# Computed band gap and effective electron mass for a set of crystals that contain phosphorus

The table lists the band gap and effective electron mass of 8 crystals that contain phosphorus, calculated with LAK in VASP. Prior to these calculations, the structures were relaxed with PBE. Unlike the other columns, the mean atomic mass was derived from the chemical formula rather than from the calculations.

| crystal | structure | band gap (eV) | electron mass (mₑ) | mean atomic mass (u) |
|---|---|---|---|---|
| RbKIn2B2P4H2O18 | P1 | 4.83 | 0.6 | 26 |
| Sn3PO4F3 | R3 | 4.17 | 0.8 | 46 |
| Al3Ga3AsP5 | Pmm2 | 2.11 | 0.4 | 43 |
| Al3Ga2AsP4 | R3m | 1.87 | 0.4 | 42 |
| In3AsP2 | I-4m2 | 1.04 | 0.1 | 80 |
| CaIn2AsP | P6_3mc | 0.81 | 0.2 | 75 |
| Ga4In2As3P3 | P3m1 | 0.38 | 0.2 | 69 |
| CaIn2SbP | P6_3mc | 0.35 | 0.2 | 84 |

The band gap tended to be larger where the effective electron mass was larger, with some exceptions. The trend was broken by Ga4In2As3P3 and In3AsP2: although the effective electron mass was larger for Ga4In2As3P3 (0.2 mₑ) than for In3AsP2 (0.1 mₑ), the band gap of Ga4In2As3P3 was smaller, at 0.38 eV against 1.04 eV. A mean effective electron mass of 0.3 mₑ was found for the 5 crystals that contain indium, against 0.5 mₑ for the others. The effective electron mass ranged from 0.1 mₑ for In3AsP2 to 0.8 mₑ for Sn3PO4F3.